None of the values below were measured. The formation energy, volume per atom and density of these 10 crystals of space group P422 were calculated with PBEsol in GPAW 26.7.0. Of all the numbers in the table, only the mean atomic mass is fixed by the formula instead of calculated.

```
crystal     formation energy (eV/atom)  mean atomic mass (u)  volume per atom (Å³)  density (g/cm³)
ZrHfV2O8                        −2.893                  41.6                10.249              6.7
ZrHfTi2O8                       −3.303                  41.1                10.350              6.6
Al8CoCu2Rh                      −0.365                  42.1                14.450              4.8
TaNbS8                          −0.685                  53.0                18.246              4.8
In8Cu2AgAu                      −0.080                 112.5                20.350              9.2
TaNbTe8                         −0.311                 129.5                28.400              7.6
HfWTe8                          −0.265                 138.3                28.602              8.0
ZrWTe8                          −0.303                 129.6                28.653              7.5
WSnTe8                           0.050                 132.3                32.353              6.8
TaNbI8                          −0.630                 128.9                43.944              4.9
```

Looking at volume per atom alone, TaNbI8 leads with 43.944 Å³, and ZrHfV2O8 trails with 10.249 Å³. Where the mean atomic mass is higher, the volume per atom is mostly larger too.

Not every pair fits. With a mean atomic mass of 138.3 u, HfWTe8 is ahead of TaNbI8 at 128.9 u, but its volume per atom of 28.602 Å³ is smaller than the 43.944 Å³ of TaNbI8. For volume per atom, the 3 crystals that contain hafnium average 16.400 Å³, against 26.628 Å³ for the others. Although ZrWTe8 and TaNbI8 share nearly the same mean atomic mass (129.6 u and 128.9 u), they differ clearly in volume per atom, with 28.653 Å³ and 43.944 Å³.